LAK calculations performed in VASP provide the ionisation energy, electron affinity and minimum direct gap of the 8 films that contain oxygen collected here. The calculations were performed on structures relaxed beforehand with PBEsol.

| crystal | crystal structure | film | ionisation energy (eV) | electron affinity (eV) | minimum direct gap (eV) |
|---|---|---|---|---|---|
| TiO2(10-11) | P6_222 | 3.9 Å | 7.8 | 4.7 | 3.11 |
| MgV2O6(110) | C2/m | 9.8 Å | 7.8 | 5.0 | 2.89 |
| CdSnO3(001) | C2/m | 21.1 Å | 7.3 | 5.8 | 1.50 |
| Ge2SnO6(001) | C2/c | 5.3 Å | 7.1 | 5.4 | 1.97 |
| LiAlO2(001) | P4_12_12 | 4.7 Å | 6.4 | 2.4 | 4.02 |
| MgO(10-10) | wurtzite | 5.7 Å | 5.9 | 2.5 | 3.50 |
| Ge3Se2O4(101) | – | 7 Å, Se at the surface | 5.5 | 4.4 | 1.28 |
| KSbO2(001) | C2/c | 11.5 Å | 4.6 | 2.3 | 2.31 |

With 5.8 eV, CdSnO3(001) has the largest electron affinity of all entries, whereas the electron affinity of KSbO2(001), 2.3 eV, is the smallest. A larger electron affinity is, for most entries, accompanied by a higher ionisation energy. The trend does not hold for Ge2SnO6(001) and TiO2(10-11). Although the electron affinity of Ge2SnO6(001), 5.4 eV, is larger than that of TiO2(10-11), 4.7 eV, the ionisation energy of Ge2SnO6(001) (7.1 eV) is lower than that of TiO2(10-11) (7.8 eV).